### Table of densities of states near the Fermi level for crystals that contain niobium

The table lists the densities of states near the Fermi level of 13 crystals that contain niobium, calculated with LDA in GPAW 26.7.0. Structural relaxation had been carried out separately, with PBE. The mean atomic mass is not a result of the calculations but follows from the formula.

| crystal | DOS within 0.2 eV of the Fermi level (states/eV per atom) | mean atomic mass (u) |
|---|---|---|
| NbIr3 (Cu3Au type) | 0.41 | 167.39 |
| Sc2TaNbSe6 (R3) | 0.52 | 83.76 |
| Ta2NbC3 (Immm) | 0.33 | 81.81 |
| TaNbMnCr3 (R3m) | 1.41 | 80.80 |
| NbWO4 (Cmmm) | 0.49 | 56.79 |
| TaNbO4 (Cmmm) | 0.49 | 56.31 |
| BaNbO3 (cubic perovskite) | 0.26 | 55.65 |
| Sr2HfNbO6 (P4/mmm) | 0.22 | 54.26 |
| NbC (P6_3mc) | 0.61 | 52.46 |
| HfNb2O6 (C222) | 0.62 | 51.14 |
| NbSi2 (P6_422) | 0.39 | 49.69 |
| NbSO (Cmmm) | 0.55 | 46.99 |
| Ti3NbSi4 (Pmmm) | 0.62 | 43.61 |

At the extremes of density of states near the Fermi level stand TaNbMnCr3 with 1.41 states/eV per atom and Sr2HfNbO6 with 0.22 states/eV per atom. In this table, the mean atomic mass and the density of states near the Fermi level show no clear connection. Nearly equal in mean atomic mass (81.81 u and 80.80 u), Ta2NbC3 and TaNbMnCr3 differ clearly in density of states near the Fermi level (0.33 states/eV per atom and 1.41 states/eV per atom).

Such calculations leave open whether each crystal here can actually be made, and a few are known only on paper.